## Computed bulk modulus and Poisson's ratio of crystals of two elements

The table lists 12 crystals of two elements together with their bulk modulus and Poisson's ratio. All values were calculated with r2SCAN in VASP.

| crystal | bulk modulus (GPa) | Poisson's ratio |
|---|---|---|
| TiPd3 (Cu3Au type) | 199 | 0.2987 |
| AlN (NiAs type) | 266 | 0.1935 |
| ThS (rock salt) | 123 | 0.3534 |
| HgPt (P4/mmm) | 162 | 0.4000 |
| YBi (rock salt) | 59 | 0.2447 |
| La2O3 (P-4m2) | 96 | 0.3282 |
| SnO2 (I4_1/amd) | 165 | 0.3475 |
| AlAs (Pa-3) | 74 | 0.2238 |
| YNi3 (Cu3Au type) | 130 | 0.3106 |
| MgRh (CsCl type) | 130 | 0.2830 |
| InSe (Pnnm) | 25 | 0.2131 |
| TaPd (P4/mmm) | 223 | 0.3431 |

The highest bulk modulus in this set belongs to AlN, and the lowest bulk modulus belongs to InSe. Their values are 266 GPa and 25 GPa. The Poisson's ratio does not follow the bulk modulus in any obvious way. Neither one rises or falls with the other across the table.